Crystals of four elements, calculated bulk modulus and transverse speed of sound

For 8 crystals of four elements, we calculated the bulk modulus and transverse speed of sound with LDA, using VASP 6.6.1. The results are collected in the table below.

<table>
<tr><th>crystal</th><th>structure</th><th>bulk modulus (GPa)</th><th>transverse speed of sound (km/s)</th></tr>
<tr><td>YSc2InN4</td><td>Pmm2</td><td>202.2</td><td>4.658</td></tr>
<tr><td>Mg2CdHg2Se5</td><td>I-4m2</td><td>54.4</td><td>1.605</td></tr>
<tr><td>CsPbBr2Cl</td><td>P4/mmm</td><td>26.8</td><td>1.427</td></tr>
<tr><td>Cd6TeSe3S2</td><td>P3m1</td><td>57.7</td><td>1.658</td></tr>
<tr><td>ZnGa2Se2S2</td><td>Cmm2</td><td>57.3</td><td>2.605</td></tr>
<tr><td>MgHf2ZnO6</td><td>R3</td><td>178.6</td><td>2.881</td></tr>
<tr><td>CaCdSi2O6</td><td>C2/c</td><td>116.1</td><td>3.279</td></tr>
<tr><td>MgZnGe2As4</td><td>I-4</td><td>66.6</td><td>2.583</td></tr>
</table>

Of all entries, YSc2InN4 has the highest bulk modulus (202.2 GPa), while CsPbBr2Cl has the lowest (26.8 GPa). The transverse speed of sound and the bulk modulus broadly follow each other in this table: where one is higher, the other is mostly higher.

An example that does not fit is ZnGa2Se2S2, whose transverse speed of sound (2.605 km/s) is higher than that of Cd6TeSe3S2 (1.658 km/s), although its bulk modulus (57.3 GPa) is lower than that of Cd6TeSe3S2 (57.7 GPa). Averaged over the 3 crystals that contain selenium, the bulk modulus is 56.5 GPa. For the rest it is 118.1 GPa.